Band gap and effective hole mass of crystals of four elements

For 14 crystals of four elements, the band gap and effective hole mass were calculated with r2SCAN+rVV10, using VASP 6.6.1. The values are given in the table below. Prior to these calculations, all structures were relaxed with r2SCAN. The mean atomic mass is determined by the formula alone and does not come from the calculations. Whether each of these crystals can actually be made is not established by such calculations. Some are known only on paper.

```
crystal	structure	mean atomic mass (u)	band gap (eV)	hole mass (mₑ)
NaTi2BiO6	R3	42.37	3.1	2.40
TaNbIn2O8	P2	52.62	3.9	1.99
TiSi2GeO8	P3m1	25.39	4.9	1.89
KHf2FeO6	Amm2	54.79	1.1	1.77
TaAl2PO8	P2	32.82	4.1	1.76
SiGe2SnO8	Pmmm	35.00	2.5	1.39
K2TaAgS4	Fddd	61.91	2.8	1.38
LaAl2BiO6	P4/nbm	49.78	3.4	1.05
La2ScAl3O9	P-3m1	36.51	2.5	0.80
TaCu3SeS3	R3m	68.34	2.0	0.74
Hf2NiPtGe2	P-4m2	126.00	0.3	0.40
Al2Ga6AsP7	P3m1	47.75	1.6	0.34
Al10GaInAs12	Amm2	56.39	1.7	0.26
AlGa3P3N	Pmm2	42.88	1.0	0.26
```

A larger band gap tends to go with a larger effective hole mass in this table. This does not hold for La2ScAl3O9 and KHf2FeO6. The band gap of La2ScAl3O9 is larger (2.5 eV against 1.1 eV), but its effective hole mass is smaller (0.80 mₑ against 1.77 mₑ). Averaged over the 3 crystals that contain gallium, the effective hole mass is 0.29 mₑ, and averaged over the others, 1.42 mₑ.